Below are 14 films that contain selenium with their band gap and ionisation energy, as calculated using VASP with PBE.

| crystal | crystal structure | film | band gap (eV) | ionisation energy (eV) |
|---|---|---|---|---|
| Mg2SeS(11-20) | R3m | 10.3 Å | 2.80 | 6.122 |
| ZnCdSe2(11-20) | R3m | 4.2 Å | 2.09 | 5.820 |
| TiSnSe4(110) | Imma | 10.6 Å | 0.48 | 5.815 |
| CdSe(110) | – | 13 Å, Se at the surface | 1.11 | 5.705 |
| CdHg4Se5(100) | I-4m2 | 8.9 Å | 0.66 | 5.423 |
| Cd5Te4Se(11-20) | R3m | 9.2 Å | 1.33 | 5.389 |
| Zn2Cd2Te3Se(11-20) | R3m | 8.9 Å | 1.42 | 5.364 |
| Li2Se(110) | antifluorite | 8.5 Å | 3.16 | 5.261 |
| Ga4TeSe5(010) | – | 12 Å, Te at the surface | 1.16 | 5.216 |
| GeSnSe2(11-20) | R3m | 6.2 Å | 0.59 | 4.672 |
| SnPbSe2(11-20) | R-3m | 4.3 Å | 1.28 | 4.671 |
| SnPb4Se3S2(11-20) | R-3m | 8.6 Å | 1.00 | 4.472 |
| GePbSe2(110) | P4/mmm | 14.9 Å | 0.46 | 4.340 |
| BaSe(110) | rock salt | 18.9 Å | 1.67 | 3.904 |

No clear relation between ionisation energy and band gap shows up in this table. For ZnCdSe2(11-20) and TiSnSe4(110), ionisation energy is almost identical at 5.820 eV and 5.815 eV, whereas band gap differs clearly, at 2.09 eV and 0.48 eV.